Computed elastic constant C33, Poisson's ratio and lattice parameter a of crystals of space group P3m1 that contain sulfur

Calculations with PBEsol in VASP gave the elastic constant C33, Poisson's ratio and lattice parameter a shown here. The table contains 11 crystals of space group P3m1 that contain sulfur.

| crystal | C33 (GPa) | Poisson's ratio | a (Å) |
|---|---|---|---|
| Zn2BeSe2S | 148.02 | 0.299 | 3.804 |
| Zn4TeSeS2 | 127.41 | 0.309 | 3.960 |
| MgSnPbS3 | 102.52 | 0.286 | 3.964 |
| Zn2Hg2SeS3 | 120.57 | 0.349 | 4.008 |
| Zn3HgTe2S2 | 112.40 | 0.342 | 4.133 |
| Zn3Te2S | 106.34 | 0.302 | 4.135 |
| Cd3Hg3SeS5 | 91.68 | 0.376 | 4.177 |
| Zn2HgTe2S | 96.98 | 0.337 | 4.226 |
| Hg6Te3Se2S | 76.36 | 0.363 | 4.450 |
| CdHg2Te2S | 75.69 | 0.363 | 4.461 |
| HgPb2TeS2 | 27.39 | 0.374 | 4.857 |

A higher elastic constant C33 tends to go with a smaller lattice parameter a. The rule does not hold for every pair. Against the trend, the lattice parameter a of Zn3HgTe2S2 is larger than that of MgSnPbS3, at 4.133 Å against 3.964 Å. This holds although the elastic constant C33 of Zn3HgTe2S2 is higher, at 112.40 GPa against 102.52 GPa. For the 7 crystals that contain mercury, the lattice parameter a averages 4.330 Å. For all others it averages 3.966 Å. Among these crystals, the lattice parameter a is largest for HgPb2TeS2 (4.857 Å). It is smallest for Zn2BeSe2S (3.804 Å).